Calculations with MACE-MPA-0+D3(BJ) in MACE 0.3.16 provide the density and volume per atom of the 13 crystals that contain tellurium compiled below. Unlike the other quantities, the mean atomic mass is obtained from the formula rather than from the calculations.

| crystal | density (g/cm³) | volume per atom (Å³) | mean atomic mass (u) |
|---|---|---|---|
| YSiTe3 (P-31m) | 5.2 | 32.027 | 99.96 |
| Cd2TeSe (R3m) | 5.6 | 31.901 | 107.85 |
| HgZnTe2 (P3m1) | 6.8 | 31.812 | 130.29 |
| Ba5In4Te4S7 (Imm2) | 5.0 | 31.465 | 94.04 |
| MgCu2SnTe4 (I-4) | 5.5 | 29.389 | 97.56 |
| KLiTe (P4/nmm) | 3.4 | 27.892 | 57.88 |
| Al2GaInTeSe3 (Cm) | 4.6 | 27.145 | 75.38 |
| Al4TeSe2S (P3) | 3.5 | 25.207 | 53.19 |
| Sr3TeO2 (P-3m1) | 5.1 | 22.733 | 70.41 |
| WMoTe2SeS (Pmn2_1) | 8.2 | 21.841 | 107.67 |
| VReTeS3 (Pmn2_1) | 6.7 | 19.125 | 76.82 |
| Al2TeC (R3m) | 4.4 | 18.182 | 48.39 |
| Sr2NiTeO6 (Immm) | 5.2 | 14.533 | 45.75 |

- Across the table, volume per atom and mean atomic mass tend to increase together: crystals with a larger volume per atom mostly have a higher mean atomic mass.
- KLiTe and WMoTe2SeS run counter to this trend. The volume per atom is 27.892 Å³ for KLiTe and 21.841 Å³ for WMoTe2SeS, whereas the mean atomic mass is 57.88 u and 107.67 u, so that the mean atomic mass of KLiTe is lower despite its larger volume per atom.
- Another exception is found in Al4TeSe2S relative to VReTeS3: the volume per atom is larger for Al4TeSe2S (25.207 Å³ versus 19.125 Å³), whereas the mean atomic mass is lower for Al4TeSe2S (53.19 u versus 76.82 u).